Data on volume per atom, Poisson's ratio and Young's modulus for crystals of two elements

This table contains calculated volume per atom, Poisson's ratio and Young's modulus for 10 crystals of two elements. Method: MACE-MPA-0. Program: MACE 0.3.16.

```
crystal,structure,volume per atom (Å³),Poisson's ratio,Young's modulus (GPa)
Rh2O3,R-3c,10.939,0.328,222
CoCu,P4/mmm,11.456,0.312,183
CuO,zinc blende,11.599,0.459,33
HfO2,P2_1/c,11.754,0.305,241
NbC,WC type,11.757,0.389,226
Al5Cu,P2/m,15.543,0.377,63
Al5Ag,P2/m,16.600,0.377,60
NbW,Cmmm,17.007,0.351,251
Co2Te3,R-3,20.948,0.281,94
Mg3Sn,P6_3/mmc,22.774,0.356,36
```

No clear relation between volume per atom and Young's modulus is seen in this table. CoCu and CuO have nearly the same volume per atom (11.456 Å³ and 11.599 Å³), but their Young's modulus differs clearly: 183 GPa and 33 GPa. Across the table, the volume per atom ranges from 10.939 Å³ for Rh2O3 to 22.774 Å³ for Mg3Sn. For the 3 entries that contain oxygen, the mean volume per atom is 11.431 Å³, compared with 16.584 Å³ for all other entries.